## Volume per atom and band gap of crystals that contain aluminium

The table below lists the volume per atom and band gap of 7 crystals that contain aluminium, which we calculate with PBE in VASP. The mean atomic mass is not a calculated result. It follows from the formula.

```
crystal,structure,volume per atom (Å³),mean atomic mass (u),band gap (eV)
NaAlSi2O6,C2/c,10.4,20.21,5.24
Sc2Al3InN6,C2/m,10.5,30.81,1.97
ScAlCu2O4,P2/m,11.7,32.88,1.95
Al4CoCu2Pt,Pmm2,13.3,61.13,0.00
Sc2Al2BN5,R3m,11.3,22.47,2.16
AlMo3,Pm-3n,15.3,78.71,0.00
BaAlCdSi2,P3m1,26.1,66.58,0.00
```

As a rule, where the band gap is larger, the mean atomic mass is lower.

As a rule, PBE underestimates band gaps compared with measurement.